## Table of bulk modulus, Poisson's ratio, density and Debye temperature for crystals that contain magnesium

The table lists 10 crystals that contain magnesium together with their bulk modulus, Poisson's ratio, density and Debye temperature, calculated with PET-OMAD-S in UPET.

| crystal | bulk modulus (GPa) | Poisson's ratio | density (g/cm³) | elastic Debye temperature (K) |
|---|---|---|---|---|
| MgGeAsP (I2_12_12_1) | 60 | 0.3046 | 3.6 | 317.10 |
| Mg4TeS3 (Cm) | 49 | 0.3600 | 2.7 | 271.62 |
| MgSe (rock salt) | 63 | 0.2261 | 4.2 | 382.13 |
| MgZnSn (half-Heusler) | 55 | 0.3241 | 5.4 | 241.17 |
| MgAu (CsCl type) | 86 | 0.3349 | 10.7 | 223.18 |
| MgBeCdS3 (P3m1) | 64 | 0.3577 | 3.3 | 303.24 |
| Mg3ZnSn2O8 (R-3m) | 154 | 0.2807 | 5.3 | 572.67 |
| SrMg4Si3 (P4/mmm) | 52 | 0.2049 | 2.6 | 455.88 |
| YMg2SbC (P4/mmm) | 79 | 0.1909 | 4.7 | 443.37 |
| Mg2TeSe (Cm) | 38 | 0.3573 | 3.6 | 199.37 |

Crystals with a higher Debye temperature tend to have a lower Poisson's ratio. A counterexample is provided by Mg4TeS3 and MgAu. The Debye temperature is 271.62 K for Mg4TeS3 and 223.18 K for MgAu, so that of Mg4TeS3 is higher. The Poisson's ratio is 0.3600 for Mg4TeS3 and 0.3349 for MgAu, so that of Mg4TeS3 is higher. With respect to the Poisson's ratio, the extremes are Mg4TeS3 at 0.3600 and YMg2SbC at 0.1909.